VASP 6.6.1 was used to compute the birefringence, mean nearest-neighbour distance, formation energy and electronic permittivity of 6 crystals that contain oxygen with LDA. The table collects the results.

| crystal | structure | birefringence, extraordinary less ordinary index | mean nearest-neighbour distance (Å) | formation energy (eV/atom) | electronic relative permittivity |
|---|---|---|---|---|---|
| SrTiO3 | P4mm | 0.00 | 2.0750 | −3.586 | 6.4 |
| HfSiO4 | I4_1md | 0.06 | 1.7977 | −3.389 | 4.4 |
| ZrSiO4 | I4_1md | 0.05 | 1.7959 | −3.306 | 4.6 |
| MgZnO2 | P-4m2 | −0.03 | 1.9497 | −2.341 | 3.7 |
| Mg2TiGeO6 | R3 | −0.22 | 1.8889 | −2.947 | 4.3 |
| HfTiO4 | I-4m2 | −0.15 | 1.9628 | −3.678 | 5.4 |

The formation energy ranges from −3.678 eV/atom for HfTiO4 up to −2.341 eV/atom for MgZnO2. The electronic permittivity and the formation energy tend to move in opposite directions. Where the electronic permittivity is higher, the formation energy is usually lower. Not every crystal fits. SrTiO3 has a higher electronic permittivity than HfTiO4, 6.4 against 5.4. Yet its formation energy is higher, −3.586 eV/atom against −3.678 eV/atom.